For 9 tellurium vacancies in crystals that contain selenium, the table gives the defect formation energy, gap between filled and empty levels and maximum shift of a host atom. The calculations used PBEsol as implemented in the unnamed code.

| crystal | crystal structure | defect | defect formation energy (eV) | gap between filled and empty levels (eV) | max. shift of a host atom (Å) |
|---|---|---|---|---|---|
| Pb8Te4Se3S | C2/m | Te vacancy (site 1 of 2), cell of 31 atoms | 2.07 | 0.015 | 0.17 |
| Sb4Te3Se3 | C2/m | Te vacancy (6-fold site), cell of 29 atoms | 1.69 | 0.000 | 0.30 |
| Sb4Te5Se | Cm | Te vacancy (site 1 of 5), cell of 29 atoms | 1.28 | 0.182 | 0.40 |
| Zn2TeSe | P-4m2 | Te vacancy, cell of 31 atoms | 2.86 | 1.325 | 0.83 |
| Zn2Hg3Te4Se | R3m | Te vacancy (site 4 of 4), cell of 29 atoms | 1.64 | 0.000 | 0.86 |
| Zn3Te2Se | I-4m2 | Te vacancy, cell of 29 atoms | 2.92 | 1.291 | 0.87 |
| Mg2Zn4Te5Se | P3m1 | Te vacancy (site 4 of 5), cell of 35 atoms | 3.11 | 0.884 | 1.01 |
| In2CuAgTe2Se2 | C2 | Te vacancy, cell of 31 atoms | 1.84 | 0.000 | 1.04 |
| Cd3TeSe2 | Cmc2_1 | Te vacancy, cell of 35 atoms | 2.59 | 1.145 | 1.06 |

Crystals that contain zinc (4 of them) have a mean gap between filled and empty levels of 0.875 eV, compared with 0.268 eV for the others. Where the defect formation energy is higher, the gap between filled and empty levels is usually larger too. The Te vacancy in In2CuAgTe2Se2 and the Te vacancy in Sb4Te5Se go against this tendency. The defect formation energy of the Te vacancy in In2CuAgTe2Se2 is higher (1.84 eV against 1.28 eV), yet its gap between filled and empty levels is smaller (0.000 eV against 0.182 eV).

All defects are neutral, and their energies refer to exchange of atoms with the pure elements.